**Exercise: maximum gap near the Fermi level and maximum atomic spin moment for a set of point defects in crystals that contain fluorine**

We calculated the maximum gap near the Fermi level and maximum atomic spin moment for 7 point defects in crystals that contain fluorine with PBE0@PBE in GPAW 26.7.0. The results are given in the table. Before these calculations, the crystal structures had been relaxed with r2SCAN.

```
crystal  crystal structure                        defect  max. gap near the Fermi level (eV)  max. spin moment of an atom (μB)
KIF4                I4/mcm    Te-doped, cell of 24 atoms                                3.18                               0.4
MgF2                rutile   F vacancy, cell of 23 atoms                                6.15                               0.0
BeF2                P3_121                       5.56% O                                5.09                               0.5
Cs2SiF6              Fm-3m   F vacancy, cell of 35 atoms                                5.99                               0.2
H4NF                P6_3mc     C-doped, cell of 36 atoms                                4.51                               0.3
BaClF               P4/nmm  Cl vacancy, cell of 23 atoms                                5.20                               0.0
PbClF               P4/nmm     S-doped, cell of 24 atoms                                2.25                               0.4
```

When the crystals were compared by maximum atomic spin moment and by maximum gap near the Fermi level, a larger maximum atomic spin moment was mostly matched by a smaller maximum gap near the Fermi level. Comparing BeF2 with 5.56% O with Te-doped KIF4 gave a counterexample. The maximum atomic spin moment of BeF2 with 5.56% O, 0.5 μB, was larger than that of Te-doped KIF4, 0.4 μB, whereas its maximum gap near the Fermi level, 5.09 eV, was larger than the 3.18 eV found for Te-doped KIF4.